How crystals that contain scandium differ in extinction coefficient at 193 nm and Young's modulus

None of the values below were measured. The extinction coefficient at 193 nm and Young's modulus of these 11 crystals that contain scandium were calculated with PBEsol in VASP.

<table>
<tr><th>crystal</th><th>structure</th><th>extinction coefficient at 193 nm</th><th>Young's modulus (GPa)</th></tr>
<tr><td>ScAl2Ag3O6</td><td>C2/m</td><td>0.8</td><td>147.06</td></tr>
<tr><td>Sc2AlAg3O6</td><td>C2/m</td><td>0.9</td><td>125.65</td></tr>
<tr><td>YScC3N6</td><td>Cm</td><td>1.4</td><td>129.76</td></tr>
<tr><td>ScCuS2</td><td>I-42d</td><td>1.5</td><td>32.68</td></tr>
<tr><td>Sc2TaNbO8</td><td>P2</td><td>1.6</td><td>186.02</td></tr>
<tr><td>ScInAg2S4</td><td>P2/m</td><td>1.7</td><td>29.63</td></tr>
<tr><td>ScAg2AsS4</td><td>P2/m</td><td>1.8</td><td>64.71</td></tr>
<tr><td>ScAg2BiS4</td><td>P2/m</td><td>1.9</td><td>52.61</td></tr>
<tr><td>ScAg2SbS4</td><td>P2/m</td><td>1.9</td><td>58.80</td></tr>
<tr><td>Sc3Ga5N8</td><td>I-4m2</td><td>2.1</td><td>162.88</td></tr>
<tr><td>ScN</td><td>zinc blende</td><td>2.5</td><td>120.12</td></tr>
</table>

Looking at extinction coefficient at 193 nm alone, ScN leads with 2.5, and ScAl2Ag3O6 trails with 0.8. As for Young's modulus and extinction coefficient at 193 nm, the table gives no sign that one tracks the other.